Calculations with LDA in Quantum ESPRESSO 7.5 gave the minimum direct gaps of the 13 crystals of space group R3m that contain tellurium listed here. The geometries used here came from an earlier relaxation with PBEsol. The mean atomic mass listed for each crystal followed from its formula and was not computed.

\begin{tabular}{lrr}
\hline
crystal & minimum direct gap (eV) & mean atomic mass (u) \\
\hline
GePb4TeSe4 & 0.2 & 134 \\
Zn4HgTe5 & 0.3 & 110 \\
Y2Pd2SiTe & 0.5 & 91 \\
Ge4SnTe2Se3 & 0.3 & 90 \\
Ge2TeSe & 0.4 & 88 \\
Cs2TeBr3Cl3 & 2.4 & 82 \\
CaZnTeSe & 1.4 & 78 \\
ZnBe3Te4 & 2.4 & 75 \\
Y2Ni2SiTe & 0.7 & 75 \\
Rb2TeBr3Cl3 & 2.4 & 72 \\
ZnBeTeSe & 1.2 & 70 \\
K2TeBr3Cl3 & 2.3 & 61 \\
Na2TeBr3Cl3 & 2.3 & 58 \\
\hline
\end{tabular}

Averaged over the 4 crystals that contain chlorine, the minimum direct gap was 2.3 eV, and over the rest 0.8 eV. Crystals with a larger minimum direct gap tended to have a lower mean atomic mass. The tendency did not hold for Cs2TeBr3Cl3 and ZnBeTeSe. With a larger minimum direct gap (2.4 eV against 1.2 eV), Cs2TeBr3Cl3 nevertheless had the higher mean atomic mass of the two (82 u against 70 u).